Calculated maximum shift of a host atom, density of states near the Fermi level and outward shift of the neighbours for 9 germanium vacancies in crystals that contain germanium are tabulated here. Method: r2SCAN, program: unnamed code.

```
crystal    crystal structure                                                      defect  max. shift of a host atom (Å)  DOS within 0.4 eV of the Fermi level (states/eV per atom)  mean outward shift of neighbours (Å)
RhGe                    Pnma                                Ge vacancy, cell of 31 atoms                          0.100                                                      0.474                                 0.011
Ta3Ge                  Pm-3n                                Ge vacancy, cell of 31 atoms                          0.030                                                      0.920                                 0.027
Si4GeSn3                  P2                                Ge vacancy, cell of 31 atoms                          0.625                                                      0.162                                -0.289
TiVSi2Ge2               F222                                Ge vacancy, cell of 35 atoms                          0.269                                                      0.408                                -0.073
Pt8Si5Ge3                 Pm  Ge vacancy (next to 1 Ge, 6 Pt and 1 Si), cell of 31 atoms                          0.211                                                      0.233                                -0.038
Si3GeC2               Cmc2_1                                Ge vacancy, cell of 23 atoms                          0.347                                                      0.142                                -0.192
SiGeSn                  P3m1                 Ge vacancy (next to 4 Si), cell of 23 atoms                          2.184                                                      0.179                                -0.624
GeSn2Te4                C2/m                                Ge vacancy, cell of 34 atoms                          0.245                                                      0.381                                 0.056
PdPtSiGe              Pmc2_1                                Ge vacancy, cell of 31 atoms                          0.130                                                      0.240                                -0.042
```

Of all entries, the Ge vacancy in GeSn2Te4 has the largest outward shift of the neighbours at 0.056 Å, while the Ge vacancy in SiGeSn has the smallest at -0.624 Å. In most cases a larger maximum shift of a host atom comes with a smaller outward shift of the neighbours. The comparison between the Ge vacancy in GeSn2Te4 and the Ge vacancy in RhGe breaks the pattern. The maximum shift of a host atom is 0.245 Å for the Ge vacancy in GeSn2Te4 and 0.100 Å for the Ge vacancy in RhGe, but the outward shift of the neighbours of the Ge vacancy in GeSn2Te4, 0.056 Å, is larger than the 0.011 Å found for the Ge vacancy in RhGe. The mean outward shift of the neighbours is -0.210 Å among the 6 crystals that contain silicon and 0.031 Å among the rest.